### Computed band gaps for crystals that contain potassium

For 11 crystals that contain potassium, we calculated the band gaps. The calculations used PBE0@PBE and were carried out in GPAW. The geometries used here were relaxed in advance with PBEsol. The calculations did not produce the mean atomic mass. It follows from the formula of each crystal.

```
crystal,mean atomic mass (u),band gap (eV)
K2LuAgI6 (Fm-3m),112.24,3.95
KLiTa2Se6 (R3),88.18,1.33
K4TeSe (P4/mmm),60.49,3.54
KBr (rock salt),59.50,6.42
K2IF (P4/mmm),56.02,6.14
K4SnS4 (P-43m),44.82,3.72
K6BiSbO8 (P2),43.33,3.41
K2Ca2BrCl5 (Cmmm),41.55,6.49
K2ZnCl2F2 (I4/mmm),36.07,6.21
KZnF3 (cubic perovskite),32.29,7.20
KNaF2 (P4/mmm),25.02,8.60
```

The band gap is largest for KNaF2 (8.60 eV) and smallest for KLiTa2Se6 (1.33 eV). As a rule, the mean atomic mass is lower where the band gap is larger.

K2LuAgI6 and K6BiSbO8 break the pattern. The band gap of K2LuAgI6, 3.95 eV, is larger than the 3.41 eV of K6BiSbO8. Even so, its mean atomic mass is higher: 112.24 u against 43.33 u. Among the crystals, 4 contain fluorine. Their mean band gap is 7.04 eV, compared with 4.12 eV for the others.